The data set covers 9 lanthanum vacancies. Their defect formation energy and outward shift of the neighbours are computed values, from PBEsol calculations run in the unnamed code.

```
crystal,crystal structure,defect,defect formation energy (eV),mean outward shift of neighbours (Å)
LaYAl6,P-6m2,"La vacancy, cell of 47 atoms",3.433,-0.23
Ca3La3Pb2,R-3m,"La vacancy, cell of 31 atoms",1.264,-0.14
LaSi2,I4_1/amd,"La vacancy, cell of 29 atoms",4.008,-0.04
LaPt3Si,P4mm,"La vacancy, cell of 29 atoms",4.602,-0.03
La5Sn3,P6_3/mcm,"La vacancy (15-fold site), cell of 31 atoms",2.230,-0.03
LiLa2FeO6,R-3,"La vacancy, cell of 39 atoms",12.806,0.14
LaTaO4,C2/c,"La vacancy, cell of 23 atoms",14.349,0.16
La5YO9,Cm,"La vacancy (site 1 of 5), cell of 44 atoms",12.481,0.29
La3YO6,P3m1,"La vacancy (site 1 of 3), cell of 39 atoms",12.381,0.37
```

As a rule, though not without exception, a higher defect formation energy is accompanied by a larger outward shift of the neighbours in this set. The La vacancy in LiLa2FeO6 and the La vacancy in La3YO6 go against this tendency. The defect formation energy of the La vacancy in LiLa2FeO6 is higher (12.806 eV compared with 12.381 eV), but its outward shift of the neighbours, at 0.14 Å, is smaller than the 0.37 Å of the La vacancy in La3YO6. The defects are treated as neutral. Atoms added or removed are taken from or returned to the pure elements.